**Results for crystals of space group I4/mmm: volume per atom, lattice parameter c, formation energy and density of states near the Fermi level**

Calculations with r2SCAN+D3(BJ)+SOC in the unnamed code provide the volume per atom, lattice parameter c, formation energy and density of states near the Fermi level of 6 crystals of space group I4/mmm, which are set out in the table below.

| crystal | volume per atom (Å³) | c (Å) | formation energy (eV/atom) | DOS within 0.2 eV of the Fermi level (states/eV per atom) |
|---|---|---|---|---|
| W2Mo3 | 15.56 | 15.727 | 0.001 | 0.48 |
| Ta2Mo3 | 16.22 | 16.002 | -0.205 | 0.52 |
| ZrNb2CN2 | 11.31 | 13.404 | -1.197 | 0.37 |
| Nb2Mo3 | 16.24 | 16.010 | -0.133 | 0.52 |
| TiNb2CN2 | 10.50 | 13.258 | -1.259 | 0.33 |
| Nb2VCN2 | 10.28 | 13.279 | -1.009 | 0.48 |

As a rough tendency, rather than a strict rule, the lattice parameter c is larger for those crystals whose volume per atom is larger. TiNb2CN2 runs against this tendency: its volume per atom of 10.50 Å³ is larger than that of Nb2VCN2 (10.28 Å³), yet its lattice parameter c, 13.258 Å, is smaller than the 13.279 Å found for Nb2VCN2.